# A survey of band gap and mean nearest-neighbour distance in crystals that contain sodium

Here we compare 11 crystals that contain sodium in terms of their band gap and mean nearest-neighbour distance. The values were computed with PBE, using GPAW.

```
crystal,structure,band gap (eV),mean nearest-neighbour distance (Å)
NaF,P6_3/mmc,5.53,2.2727
NaScHf2O6,I-42m,3.13,2.1527
NaTaO3,Pnma,2.63,2.0856
Na3CaLuSe4,P-43m,2.30,2.7954
NaGa4,I4/mmm,0.00,2.7323
NaBi,P4/mmm,0.00,3.4490
Na6GeTe,P-6m2,0.00,2.9813
NaLiAu2Te2,P-3m1,0.00,2.9030
NaAlSi,P4/nmm,0.00,2.7653
Ba6NaSc,P-6m2,0.00,4.1340
KNa3Au8,P3m1,0.00,2.9790
```

The mean nearest-neighbour distance is largest for Ba6NaSc (4.1340 Å) and smallest for NaTaO3 (2.0856 Å). There is a general tendency for the mean nearest-neighbour distance to be smaller where the band gap is larger. A counterexample is provided by NaF and NaTaO3. With a band gap of 5.53 eV, NaF lies above NaTaO3 at 2.63 eV, but its mean nearest-neighbour distance, at 2.2727 Å, is larger than the 2.0856 Å found for NaTaO3.